For 9 crystals that contain silicon I computed the densities of states near the Fermi level with LDA in VASP, and the results are collected in the table below. The geometries used here come from an earlier relaxation with PBEsol. The mean atomic mass is included for reference and follows from the formula, not from any calculation.

| crystal | DOS within 0.2 eV of the Fermi level (states/eV per atom) | mean atomic mass (u) |
|---|---|---|
| TiSiC (Cmmm) | 0.531 | 29.32 |
| V2SiSnH2 (Pmm2) | 0.471 | 41.78 |
| V3Si4As2 (C222) | 0.401 | 46.11 |
| HfTiSi2Ge2 (F222) | 0.342 | 71.30 |
| RbLaSi4 (Pmmm) | 0.326 | 56.12 |
| TiSi2 (Cmcm) | 0.265 | 34.68 |
| ZrHfSi2 (Pmc2_1) | 0.239 | 81.47 |
| Si3Ge3SnC (Cm) | 0.183 | 54.11 |
| WSiGe (I4mm) | 0.157 | 94.85 |

On the whole, a higher mean atomic mass goes along with a lower density of states near the Fermi level in this set. One pair that goes against the trend is V3Si4As2 and TiSi2. The mean atomic mass is 46.11 u for V3Si4As2 and 34.68 u for TiSi2, while the density of states near the Fermi level is 0.401 states/eV per atom and 0.265 states/eV per atom, so the density of states near the Fermi level of V3Si4As2 is higher despite its higher mean atomic mass.

Whether all of these crystals can actually be made is not something these calculations can answer, and some have so far existed only on paper.